# Films that contain oxygen, calculated mean nearest-neighbour distance and surface energy

Calculated values (rigid-ion Morse, LAMMPS) of the mean nearest-neighbour distance and surface energy are tabulated for 13 films that contain oxygen.

| crystal | crystal structure | film | mean nearest-neighbour distance (Å) | surface energy (J/m²) |
|---|---|---|---|---|
| GeO2(001) | rutile | 7.3 Å | 1.782 | 2.7 |
| Al2O3(11-20) | R3m | 6.0 Å | 1.740 | 2.3 |
| ZrGeO4(100) | Cmmm | 6.5 Å | 1.901 | 2.2 |
| TiSiO4(010) | Cmmm | 15.7 Å | 1.812 | 1.7 |
| TiO2(010) | Pbca | 4.6 Å | 1.757 | 1.7 |
| MgTi2O5(001) | Cmcm | 5.1 Å | 1.817 | 1.4 |
| MgZnO2(100) | Pmn2_1 | 4.9 Å | 1.931 | 1.3 |
| CaSc2ZrO6(010) | P2_1/c | 10.3 Å | 2.061 | 1.2 |
| MgSiO3(100) | C2/m | 20.8 Å | 1.757 | 1.2 |
| Sr3Ca2O5(010) | C2/m | 5.2 Å | 2.419 | 1.2 |
| NiO(001) | rock salt | 6.1 Å | 2.088 | 1.1 |
| Sr2TiO4(100) | I4/mmm | 7.7 Å | 2.108 | 1.1 |
| Li2O(111) | antifluorite | 15.9 Å | 1.997 | 0.7 |

A higher surface energy tends to go with a smaller mean nearest-neighbour distance, though not in every case. Against the tendency, the mean nearest-neighbour distance of ZrGeO4(100) is larger than that of MgSiO3(100) (1.901 Å against 1.757 Å), although ZrGeO4(100) has the higher surface energy (2.2 J/m² against 1.2 J/m²). The tendency is also not followed by Sr3Ca2O5(010) when compared with Li2O(111). Although a higher surface energy is recorded for Sr3Ca2O5(010) (1.2 J/m², against 0.7 J/m² for Li2O(111)), its mean nearest-neighbour distance of 2.419 Å is larger than that of Li2O(111), which is 1.997 Å. Sr3Ca2O5(010) has the largest mean nearest-neighbour distance (2.419 Å) and Al2O3(11-20) the smallest mean nearest-neighbour distance (1.740 Å).